# Band gaps in crystals that contain nitrogen

The following table contains calculated band gaps for 6 crystals that contain nitrogen. The calculations used PBE+D3 as implemented in GPAW. Before these calculations, the structures had been relaxed with PBE+D3(BJ). The mean atomic mass is not a result of the calculations. It follows from the chemical formula.

```
crystal    structure  band gap (eV)  mean atomic mass (u)
AlB3N4          Pmm2            2.3                 14.43
MgSiN2           R3m            1.6                 20.10
Al6PN5         P-6m2            1.2                 21.91
InB3AsN3        Pmm2            0.0                 33.02
In2B4AsN5       P3m1            0.0                 34.82
ZnSnN2         P-6m2            0.0                 53.03
```

The table shows a tendency for the mean atomic mass and the band gap to vary in opposite directions.